This table collects PET-OMat-S+D3(BJ) results for the Young's modulus and formation energy of 21 crystals of space group Cm. I performed the calculations with UPET 0.3.1.

```json
[
  {"crystal": "ScAl2GaIn2N6", "Young's modulus (GPa)": 185.37, "formation energy (eV/atom)": -0.8722},
  {"crystal": "AlGaIn4Se3S3", "Young's modulus (GPa)": 39.28, "formation energy (eV/atom)": -0.5646},
  {"crystal": "Mo3TeSe4S", "Young's modulus (GPa)": 83.30, "formation energy (eV/atom)": -0.6595},
  {"crystal": "Al2TeSe", "Young's modulus (GPa)": 39.84, "formation energy (eV/atom)": -0.4488},
  {"crystal": "Ga2InSe3", "Young's modulus (GPa)": 43.15, "formation energy (eV/atom)": -0.5178},
  {"crystal": "In3Se2S", "Young's modulus (GPa)": 40.23, "formation energy (eV/atom)": -0.5258},
  {"crystal": "AlGa3Te2Se2", "Young's modulus (GPa)": 44.27, "formation energy (eV/atom)": -0.4240},
  {"crystal": "Ga3InSe4", "Young's modulus (GPa)": 44.19, "formation energy (eV/atom)": -0.5259},
  {"crystal": "AlGa4As5", "Young's modulus (GPa)": 99.42, "formation energy (eV/atom)": -0.3138},
  {"crystal": "InBi2SbSe6", "Young's modulus (GPa)": 48.44, "formation energy (eV/atom)": -0.3884},
  {"crystal": "TiPtSnSe6", "Young's modulus (GPa)": 61.15, "formation energy (eV/atom)": -0.5938},
  {"crystal": "Na4SeS5", "Young's modulus (GPa)": 32.96, "formation energy (eV/atom)": -0.8019},
  {"crystal": "Ga3InSbAs3", "Young's modulus (GPa)": 80.79, "formation energy (eV/atom)": -0.1944},
  {"crystal": "GeSnSb4Te8", "Young's modulus (GPa)": 47.06, "formation energy (eV/atom)": -0.1492},
  {"crystal": "GeSnBi4Te8", "Young's modulus (GPa)": 45.48, "formation energy (eV/atom)": -0.2097},
  {"crystal": "Al2Ga5InSb8", "Young's modulus (GPa)": 66.80, "formation energy (eV/atom)": -0.0605},
  {"crystal": "Al4In8SbAsP10", "Young's modulus (GPa)": 85.48, "formation energy (eV/atom)": -0.2658},
  {"crystal": "Bi2Sb2Te3S3", "Young's modulus (GPa)": 45.35, "formation energy (eV/atom)": -0.2609},
  {"crystal": "In4Te3S3", "Young's modulus (GPa)": 31.55, "formation energy (eV/atom)": -0.4258},
  {"crystal": "AlGa2In3Se3S3", "Young's modulus (GPa)": 46.02, "formation energy (eV/atom)": -0.5837},
  {"crystal": "AlIn4Sb2P3", "Young's modulus (GPa)": 68.95, "formation energy (eV/atom)": -0.1383}
]
```

- In these data, knowing the formation energy of a crystal says little about its Young's modulus.
- Of all entries, Al2Ga5InSb8 has the highest formation energy (-0.0605 eV/atom) and ScAl2GaIn2N6 the lowest (-0.8722 eV/atom).
- The mean formation energy is -0.2082 eV/atom for the 7 crystals that contain antimony and -0.5334 eV/atom for those that do not.